Entries: 7 crystals that contain oxygen. Columns: density of states near the Fermi level and formation energy, as calculated with r2SCAN+D3(BJ) in GPAW.

```
crystal    structure  DOS within 0.2 eV of the Fermi level (states/eV per atom)  formation energy (eV/atom)
MoO2          rutile                                                        0.2                      -2.016
MoO2        I4_1/amd                                                        0.3                      -1.875
MoO2           P-3m1                                                        0.5                      -1.672
SnO           P4/nmm                                                        0.0                      -1.394
Cu2GeSnO6       Pmm2                                                        0.4                      -1.178
CuSnO2          P4mm                                                        0.3                      -0.873
ZnCu2SnO4       P4mm                                                        0.2                      -0.866
```

The density of states near the Fermi level ranges from 0.0 states/eV per atom for SnO to 0.5 states/eV per atom for MoO2 (P-3m1). In this set, the density of states near the Fermi level does not follow the formation energy in any clear way.